### Crystals of two elements compared by formation energy and volume per atom

The table lists the formation energy and volume per atom of 11 crystals of two elements, calculated with PBE in Quantum ESPRESSO 7.5. The mean atomic mass follows from the formula of each crystal and therefore does not depend on the calculations.

| crystal | formation energy (eV/atom) | mean atomic mass (u) | volume per atom (Å³) |
|---|---|---|---|
| Ta2Sb (P6_3/mmc) | 0.27 | 161 | 19.27 |
| Bi4P (I4/mmm) | 0.25 | 173 | 28.57 |
| HfCo (CsCl type) | -0.36 | 119 | 15.77 |
| Sc5Si3 (P6_3/mcm) | -0.77 | 39 | 19.67 |
| Al4Sn (I4/mmm) | 0.10 | 45 | 19.07 |
| La3Ga (Cu3Au type) | -0.26 | 122 | 30.37 |
| Ge3N2 (R3m) | 0.43 | 49 | 14.11 |
| TaCu (CsCl type) | 0.19 | 122 | 15.14 |
| Ti3Ga (P4/mmm) | -0.22 | 53 | 16.62 |
| PtMo3 (Pm-3n) | -0.11 | 121 | 15.71 |
| LaAl6 (Pm-3m) | 0.51 | 43 | 31.93 |

In this set of crystals, mean atomic mass and volume per atom appear to be unrelated. Of the crystals listed, LaAl6 has the largest volume per atom, 31.93 Å³, and Ge3N2 has the smallest, 14.11 Å³.